## Table of maximum zone-centre phonon frequency without LO shift, density and volume per atom for crystals that contain fluorine

The maximum zone-centre phonon frequency without LO shift, density and volume per atom of 10 crystals that contain fluorine are given in the table. All of them were obtained from calculations with SevenNet-0 in SevenNet 0.13.0.

```
crystal     structure  max. phonon at Γ, no LO shift (cm⁻¹)  density (g/cm³)  volume per atom (Å³)
Hg2AsF           P3m1                                   253            8.629                  23.8
KSbF6           Fm-3m                                   617            2.405                  23.7
Y4As3F3          P2/m                                   421            4.491                  23.6
KBaGeO3F        P-6m2                                   768            3.366                  22.3
KVAg2F6         Fm-3m                                   527            4.192                  16.6
MgZnNF           P3m1                                   651            3.613                  14.1
MgZnCo2F10         C2                                   462            3.736                  12.6
ScCuF4           R-3m                                   429            4.069                  12.5
FeNiF4           Cmmm                                   488            4.341                  12.1
LiNiF4           Cmmm                                   467            3.673                  10.7
```

There is a tendency for a higher density to go with a lower maximum zone-centre phonon frequency without LO shift. It is a tendency, not a strict rule. The tendency does not hold for KVAg2F6 and MgZnCo2F10. Although KVAg2F6 has a higher density (4.192 g/cm³ against 3.736 g/cm³), its maximum zone-centre phonon frequency without LO shift (527 cm⁻¹) is higher than that of MgZnCo2F10 (462 cm⁻¹). The 3 crystals that contain potassium have a mean maximum zone-centre phonon frequency without LO shift of 637 cm⁻¹, the others one of 453 cm⁻¹.